# Mean nearest-neighbour distance and maximum atomic spin moment of films with (110) faces

The table lists the mean nearest-neighbour distance and maximum atomic spin moment of 9 films with (110) faces. All values were calculated with PBEsol in VASP.

```
crystal       crystal structure   film  mean nearest-neighbour distance (Å)  max. spin moment of an atom (μB)
CoNi3B2(110)               Fmm2  7.2 Å                                2.019                               1.0
Cs2NiO2(110)             I4/mmm  6.2 Å                                2.185                               1.2
CoNiCu2(110)               Pmmm  4.1 Å                                2.353                               1.8
Fe2Ni(110)               I4/mmm  3.5 Å                                2.382                               2.8
CoPt(110)                P4/mmm  3.8 Å                                2.465                               2.0
Al2CoRu(110)             P4/mmm  6.2 Å                                2.474                               0.6
MnCo2Sb(110)            Heusler  8.4 Å                                2.476                               3.6
MnCoSn2(110)            Heusler  8.9 Å                                2.656                               3.5
DyMg(110)             CsCl type  5.3 Å                                3.227                               4.5
```

Crystals with a larger mean nearest-neighbour distance mostly have a larger maximum atomic spin moment as well. The tendency does not hold for Al2CoRu(110) and CoNiCu2(110). Although the mean nearest-neighbour distance of Al2CoRu(110) is larger (2.474 Å against 2.353 Å), its maximum atomic spin moment is smaller (0.6 μB against 1.8 μB). Of all entries, DyMg(110) has the largest maximum atomic spin moment (4.5 μB). Al2CoRu(110) has the smallest (0.6 μB). With almost equal mean nearest-neighbour distances (2.474 Å and 2.476 Å), Al2CoRu(110) and MnCo2Sb(110) still differ in maximum atomic spin moment: 0.6 μB against 3.6 μB.